For this exercise I calculated the band gaps of 10 crystals that contain hafnium with HSE06, running VASP, and collected the results in the table below. Before these calculations, I relaxed the crystal structures with a different method, r2SCAN. Unlike the other columns, the mean atomic mass needs no calculation beyond the formula.

<table>
<tr><th>crystal</th><th>structure</th><th>band gap (eV)</th><th>mean atomic mass (u)</th></tr>
<tr><td>Hf3Si2</td><td>P4/mbm</td><td>0.0</td><td>118.33</td></tr>
<tr><td>ZrHf3Si3Ge</td><td>Pm</td><td>0.0</td><td>97.95</td></tr>
<tr><td>HfTiSe4</td><td>P2_1</td><td>0.8</td><td>90.37</td></tr>
<tr><td>HfTi3Se8</td><td>P1</td><td>0.6</td><td>79.49</td></tr>
<tr><td>HfWO5</td><td>C2</td><td>3.7</td><td>63.19</td></tr>
<tr><td>Zr2HfSnO8</td><td>C222</td><td>5.8</td><td>50.64</td></tr>
<tr><td>Ca3HfTiO7</td><td>I4mm</td><td>3.3</td><td>38.22</td></tr>
<tr><td>HfTi2SiO8</td><td>C2/m</td><td>3.4</td><td>35.86</td></tr>
<tr><td>HfTiSi2O8</td><td>Pmmm</td><td>3.1</td><td>34.21</td></tr>
<tr><td>HfSi3O8</td><td>C222</td><td>6.5</td><td>32.56</td></tr>
</table>

I see a tendency for mean atomic mass and band gap to move in opposite directions, with some exceptions. There are exceptions, such as HfWO5 and HfTiSi2O8: HfWO5 has the higher mean atomic mass (63.19 u against 34.21 u), yet its band gap is larger (3.7 eV against 3.1 eV).

Whether all of these crystals can be made is not something these calculations show. Some of them exist only on paper.